**Calculated c-axis product of resistivity and mean free path, density of states near the Fermi level, density and mean nearest-neighbour distance of crystals of two elements**

For 9 crystals of two elements, the c-axis product of resistivity and mean free path, density of states near the Fermi level, density and mean nearest-neighbour distance were calculated with rev-vdW-DF2 in VASP 6.6.1 and are given below.

```
crystal  structure  c-axis product of resistivity and mean free path (×10⁻¹⁶ Ω m²)  DOS within 0.2 eV of the Fermi level (states/eV per atom)  density (g/cm³)  mean nearest-neighbour distance (Å)
PtRu2    CdI2 type                                                             8.2                                                       1.06           15.504                                2.620
PdS2     CdI2 type                                                            22.4                                                       0.33            5.508                                2.409
HfTe2    CdI2 type                                                            96.5                                                       0.28            8.063                                2.883
IrRu2    CdI2 type                                                             6.0                                                       0.95           15.788                                2.655
NbS2          R-3m                                                            60.7                                                       0.59            4.442                                2.478
FeSe     NiAs type                                                             7.0                                                       1.11            7.308                                2.495
RhTe2    CdI2 type                                                            19.2                                                       0.55            8.209                                2.660
TaAs       WC type                                                            47.3                                                       0.15           12.189                                2.624
VS2           R-3m                                                            35.7                                                       0.73            3.717                                2.342
```

Across the table, the density of states near the Fermi level largely falls as the c-axis product of resistivity and mean free path rises. The trend does not hold for NbS2 compared with PdS2. With a c-axis product of resistivity and mean free path of 60.7 ×10⁻¹⁶ Ω m² against 22.4 ×10⁻¹⁶ Ω m², NbS2 still has the higher density of states near the Fermi level, 0.59 states/eV per atom against 0.33 states/eV per atom. The c-axis product of resistivity and mean free path ranges from 6.0 ×10⁻¹⁶ Ω m² for IrRu2 to 96.5 ×10⁻¹⁶ Ω m² for HfTe2.